# Crystals that contain selenium: band gap, volume per atom and effective hole mass

In this section we turn to 18 crystals that contain selenium, whose band gap, volume per atom and effective hole mass were calculated with HSE06 using the unnamed plane-wave code and are set out in the table below.

| crystal | structure | band gap (eV) | volume per atom (Å³) | hole mass (mₑ) |
|---|---|---|---|---|
| KInSe2 | R-3m | 1.971 | 27.39 | 0.54 |
| Zn3Be2SeS4 | I-4m2 | 3.868 | 18.17 | 0.44 |
| Mg2GaAgSe4 | I-42m | 2.474 | 25.76 | 0.58 |
| YCuSeO | P4/nmm | 2.392 | 16.48 | 0.57 |
| ScCuSe2 | I-42d | 2.158 | 24.68 | 1.62 |
| AlInSe2 | Pmmn | 0.552 | 24.78 | 0.21 |
| MgSe | rock salt | 2.663 | 20.40 | 0.37 |
| BeSe | NiAs type | 1.057 | 14.60 | 0.37 |
| PbSe | rock salt | 0.780 | 29.38 | 0.13 |
| TiZnCu2Se2S2 | Fmm2 | 1.345 | 20.71 | 0.84 |
| Mg2SiGeSe6 | R3 | 1.070 | 21.69 | 0.47 |
| In2Cu2SeS3 | C2 | 1.180 | 22.33 | 0.41 |
| ZnHg3Se4 | Cm | 0.339 | 27.78 | 0.10 |
| ZnCu2GeSe4 | I-4 | 1.151 | 22.14 | 0.28 |
| ZrZnCu2Se4 | I-4 | 1.858 | 23.59 | 0.71 |
| Ga3AuAs2Se2 | P-4m2 | 0.364 | 23.81 | 0.10 |
| YBiSeO2 | Cmcm | 2.271 | 17.86 | 0.56 |
| Cu2HgSiSe2S2 | Fmm2 | 1.361 | 21.14 | 0.48 |

The band gap broadly follows the effective hole mass, so that crystals whose effective hole mass is larger tend to have a band gap that is larger too. Compare TiZnCu2Se2S2 and Zn3Be2SeS4. Although the effective hole mass of TiZnCu2Se2S2 is larger (0.84 mₑ against 0.44 mₑ), its band gap (1.345 eV) is smaller than the 3.868 eV of Zn3Be2SeS4. The comparison of ZrZnCu2Se4 with MgSe also runs against the trend. With an effective hole mass of 0.71 mₑ, ZrZnCu2Se4 exceeds the 0.37 mₑ of MgSe and thus has the larger effective hole mass, but its band gap (1.858 eV) is smaller than the value of 2.663 eV obtained for MgSe. Among these crystals the band gap is largest for Zn3Be2SeS4, at 3.868 eV, and smallest for ZnHg3Se4, at 0.339 eV.